**A look at band gaps across crystals that contain lead**

We calculated band gaps for 8 crystals that contain lead with PBEsol, using Quantum ESPRESSO, and put the results in the table below. The mean atomic mass follows directly from the chemical formula, so no calculation was needed for it.

| crystal | structure | band gap (eV) | mean atomic mass (u) |
|---|---|---|---|
| KPbBi | Imma | 0.000 | 151.8 |
| Pb3SeS2 | I4/mmm | 0.154 | 127.4 |
| CdSn2Pb3TeSe5 | Cmmm | 0.000 | 124.5 |
| Ge2Pb5C3 | R3m | 0.000 | 121.7 |
| Mg2In2HgPb | Pm | 0.000 | 114.3 |
| ZrHfSnPb3O9 | P3m1 | 2.988 | 76.9 |
| Cs2PbCl6 | Fm-3m | 1.322 | 76.2 |
| BaTi3Pb2O9 | Cmmm | 1.659 | 56.0 |

Crystals with a larger band gap mostly have a lower mean atomic mass. One exception is Pb3SeS2 against Mg2In2HgPb: Pb3SeS2 has the larger band gap (0.154 eV versus 0.000 eV), but its mean atomic mass is higher, 127.4 u versus 114.3 u.